### Crystals that contain nitrogen: effective hole mass and band gap

We run r2SCAN calculations in GPAW 26.7.0 on 10 crystals that contain nitrogen and collect their effective hole mass and band gap in the table below.

```
crystal	structure	hole mass (mₑ)	band gap (eV)
RbMgScN2	P-4m2	1.6	1.7
Ba2ZnN2	I4/mmm	0.7	0.7
CaHfN2	I4_1/amd	0.6	0.5
Al3P2N	P3m1	0.4	0.6
Sc5InN6	P2/m	0.5	0.9
SrSi6N8	Imm2	1.5	3.7
AlGa3P3N	R3m	0.3	0.4
ScAl3N4	Cm	2.8	4.1
Al4PN3	Pm-3m	0.4	1.2
ZnSiN2	P3m1	0.8	1.2
```

The table shows a clear tendency. Crystals whose band gap is larger mostly have an effective hole mass that is larger too. Not every pair follows it. Al4PN3 has a band gap of 1.2 eV and Ba2ZnN2 one of 0.7 eV, but the effective hole mass of Al4PN3 is 0.4 mₑ, which is smaller than the 0.7 mₑ of Ba2ZnN2.